Volume per atom and minimum optical phonon frequency for a set of crystals that contain scandium

The volume per atom and minimum optical phonon frequency in the following table were computed in Quantum ESPRESSO with PBEsol, for 8 crystals that contain scandium.

| crystal | volume per atom (Å³) | min. optical phonon at Γ (cm⁻¹) |
|---|---|---|
| ScBN2 (P3m1) | 9.961 | 168.5 |
| LaScAl2O6 (Imm2) | 10.231 | -123.4 |
| ScPO4 (I4_1/amd) | 10.449 | 116.4 |
| ScGaCu2O4 (P-3m1) | 11.730 | 50.5 |
| ScNi2 (cubic Laves) | 13.160 | 112.7 |
| LaScO3 (P6_3/mmc) | 14.781 | 78.0 |
| ScF3 (ReO3 type) | 16.185 | 130.1 |
| Mg2ScSe3F (P-6m2) | 18.063 | 87.2 |

- The lowest minimum optical phonon frequency belongs to LaScAl2O6, at -123.4 cm⁻¹. The highest belongs to ScBN2, at 168.5 cm⁻¹.
- Comparing the minimum optical phonon frequency with the volume per atom, there is no clear relation between them for this set of crystals.
- On average, the minimum optical phonon frequency is 30.4 cm⁻¹ for the 4 crystals that contain oxygen and 124.6 cm⁻¹ for the remaining ones.

Where a phonon frequency in the table is negative, read it as imaginary. The structure is then not stable in this form.